# Calculated mean nearest-neighbour distance and maximum zone-centre phonon frequency without LO shift of crystals of space group Pm

For 17 crystals of space group Pm, the mean nearest-neighbour distance and maximum zone-centre phonon frequency without LO shift were computed with PET-MAD-S 1.6 using UPET, and the results are collected in the following table. The column of mean atomic mass is given for reference and follows from the formula alone.

```
crystal,mean atomic mass (u),mean nearest-neighbour distance (Å),"max. phonon at Γ, no LO shift (cm⁻¹)"
Si7Sn9,79,2.5383,438.1
WPbO5,67,1.9207,844.3
TaNbBi2O10,61,1.9474,865.6
ZnCd3SeS3,72,2.4531,303.5
ScGe4Bi3Te10,124,2.8437,207.1
SiSnPb,118,2.6191,415.0
In3BN4,51,1.8732,1046.6
HfWO5,63,1.8951,913.8
Hf2TaCN2,96,2.2247,644.4
Zn2InAgSe4,84,2.4777,237.0
Ga3SbN4,48,1.9516,760.5
ZrHf3Si4,92,2.5638,409.4
Si5PbN8,33,1.7587,1020.9
Ta3VO10,54,1.8676,982.2
Hf2Ti2Si3Ge,76,2.5437,428.0
ZrTiPt2Si4,80,2.5528,383.8
In4SbAs2P,95,2.6284,297.2
```

In general, the mean nearest-neighbour distance is smaller where the maximum zone-centre phonon frequency without LO shift is higher. This does not hold for SiSnPb compared with Zn2InAgSe4. With a higher maximum zone-centre phonon frequency without LO shift, 415.0 cm⁻¹ versus 237.0 cm⁻¹, SiSnPb nonetheless has a larger mean nearest-neighbour distance, 2.6191 Å versus 2.4777 Å. The 4 crystals that contain oxygen have a mean maximum zone-centre phonon frequency without LO shift of 901.5 cm⁻¹, against 507.0 cm⁻¹ for the rest. Of the crystals listed, In3BN4 has the highest maximum zone-centre phonon frequency without LO shift, 1046.6 cm⁻¹, and ScGe4Bi3Te10 has the lowest maximum zone-centre phonon frequency without LO shift, 207.1 cm⁻¹. Some of these crystals exist only on paper, and calculations of this kind do not indicate whether the others can be made.